# Table of surface energy and band gap for films that contain hydrogen

This table covers 10 films that contain hydrogen. For each of them it gives the surface energy and band gap. The values come from PBE calculations run in the unnamed code.

| crystal | crystal structure | film | surface energy (J/m²) | band gap (eV) |
|---|---|---|---|---|
| RbBH4(001) | F-43m | 10.4 Å | 0.089 | 5.60 |
| NaHClF(11-20) | R3m | 4.1 Å | 0.084 | 5.30 |
| CaH2(100) | Pnma | 5.9 Å | 0.545 | 3.25 |
| InHO2(100) | Pmn2_1 | 10.0 Å | 1.069 | 1.53 |
| AgHF2(10-10) | R-3m | 8.9 Å | 0.242 | 0.95 |
| LaHS(100) | P4/nmm | 16.3 Å | 0.908 | 0.52 |
| ZrTiFe2H2(010) | Amm2 | 6.0 Å | 1.512 | 0.00 |
| LaNiSnH2(11-20) | P6_3/mmc | 8.9 Å | 1.083 | 0.00 |
| TiH2(111) | fluorite | 15.3 Å | 1.290 | 0.00 |
| Zr2VCoH6(010) | Amm2 | 7.2 Å | 1.542 | 0.00 |

In most pairs of crystals, the one with the larger band gap has the lower surface energy. RbBH4(001) and NaHClF(11-20) go against this tendency. RbBH4(001) has the larger band gap, 5.60 eV against 5.30 eV. Yet its surface energy is higher, 0.089 J/m² against 0.084 J/m².